## Table of mean nearest-neighbour distance and formation energy for crystals of four elements

For 7 crystals of four elements, this entry gives mean nearest-neighbour distance and formation energy as obtained from MACE-MPA-0 calculations in MACE. The mean atomic mass is not a calculated result. It follows from the chemical formula.

| crystal | structure | mean nearest-neighbour distance (Å) | mean atomic mass (u) | formation energy (eV/atom) |
|---|---|---|---|---|
| PtIrWMo | Pmm2 | 2.740 | 167 | -0.2952 |
| Ge2BiSb3Te8 | Cm | 2.985 | 124 | -0.0322 |
| CaHfCu7Hg3 | Pm | 2.593 | 105 | 0.0004 |
| Mn6PtRuC2 | P4/mmm | 2.077 | 65 | -0.1267 |
| LaLuIn2O6 | R32 | 2.164 | 64 | -2.5875 |
| ZrZn4As2N2 | P4/mmm | 2.206 | 59 | -0.2618 |
| Ti3Cr3C2N4 | P3m1 | 2.034 | 32 | -0.8859 |

Between Ti3Cr3C2N4, at 2.034 Å, and Ge2BiSb3Te8, at 2.985 Å, lie all other mean nearest-neighbour distances of the table. Crystals with a larger mean nearest-neighbour distance tend to have a higher mean atomic mass as well. Compared with Mn6PtRuC2, ZrZn4As2N2 has a larger mean nearest-neighbour distance, 2.206 Å against 2.077 Å. Even so, its mean atomic mass of 59 u is lower than that of Mn6PtRuC2, 65 u.